### Point defects in crystals that contain tin, computed maximum shift of a host atom, defect formation energy and outward shift of the neighbours

For 11 point defects in crystals that contain tin, maximum shift of a host atom, defect formation energy and outward shift of the neighbours were calculated with r2SCAN, using VASP. The results are tabulated below.

| crystal | crystal structure | defect | max. shift of a host atom (Å) | defect formation energy (eV) | mean outward shift of neighbours (Å) |
|---|---|---|---|---|---|
| SnSb | rock salt | Sn vacancy, cell of 31 atoms | 0.032 | 1.2 | 0.032 |
| Nb3Sn | Pm-3n | Sn vacancy, cell of 31 atoms | 0.034 | 4.7 | −0.033 |
| SnC | zinc blende | C vacancy, cell of 31 atoms | 0.069 | 1.5 | −0.069 |
| Mn2AlGaSn2 | P4mm | Sn vacancy (next to 4 Al, 1 Ga and 4 Mn), cell of 23 atoms | 0.101 | 1.8 | −0.043 |
| Si4Ge5Sn | Cm | Sn-on-Si antisite (site 4 of 4), cell of 30 atoms | 0.178 | 0.2 | 0.173 |
| Si7Sn | Amm2 | Si-on-Sn antisite, cell of 32 atoms | 0.184 | −0.8 | −0.171 |
| Si5Sn3 | Cmm2 | Si vacancy (site 3 of 3), cell of 31 atoms | 0.461 | 1.8 | −0.176 |
| Ge3Sn | Cm | Sn vacancy (next to 1 Ge and 3 Sn), cell of 23 atoms | 0.621 | 1.1 | −0.430 |
| Si3Sn | Pmn2_1 | Sn vacancy, cell of 31 atoms | 0.650 | 3.4 | −0.311 |
| TiSn3S8 | R-3m | Sn vacancy, cell of 23 atoms | 0.844 | 2.3 | −0.168 |
| Si5Ge4Sn3C4 | P3m1 | Sn vacancy (next to 3 C), cell of 47 atoms | 2.449 | 1.8 | −0.157 |

- Crystals with a larger outward shift of the neighbours mostly have a smaller maximum shift of a host atom.
- Compare the Sn vacancy in Si5Ge4Sn3C4 and the Si vacancy in Si5Sn3: outward shift of the neighbours is −0.157 Å and −0.176 Å, maximum shift of a host atom is 2.449 Å and 0.461 Å. So the Sn vacancy in Si5Ge4Sn3C4 has the larger outward shift of the neighbours but the larger maximum shift of a host atom.
- Averaged over the 3 crystals that contain germanium, maximum shift of a host atom is 1.083 Å. Over the remaining crystals it is 0.297 Å.
- Of all entries, the Sn vacancy in Si5Ge4Sn3C4 shows the largest maximum shift of a host atom (2.449 Å) and the Sn vacancy in SnSb the smallest (0.032 Å).

Neutral defects only. Each energy assumes atoms are exchanged with the pure elements.